Below are the effective hole mass and density of 12 crystals that contain rubidium. All values were calculated with LDA using SIESTA.

| crystal | structure | hole mass (mₑ) | density (g/cm³) |
|---|---|---|---|
| RbH | rock salt | 0.68 | 2.93 |
| RbLiS | P4/nmm | 0.99 | 3.15 |
| Rb2TeBrCl5 | I4mm | 1.33 | 3.71 |
| Rb2TeBr3Cl3 | Fmm2 | 1.13 | 4.08 |
| RbMgBO3 | P6_3/mmc | 1.35 | 4.16 |
| Rb2TeBr5Cl | I4mm | 1.07 | 4.41 |
| Rb3Ge3I6BrCl2 | Cm | 0.05 | 4.47 |
| RbNaPb2I6 | P4/mmm | 0.09 | 4.52 |
| Rb3Ge3I6Br2Cl | Cm | 0.07 | 4.54 |
| RbBiS2 | R-3m | 0.75 | 5.40 |
| RbNaPb2F6 | P4/mmm | 1.05 | 5.41 |
| Rb2NbVO6 | Fm-3m | 1.36 | 5.74 |

Put side by side, the effective hole mass and density values show no clear pattern.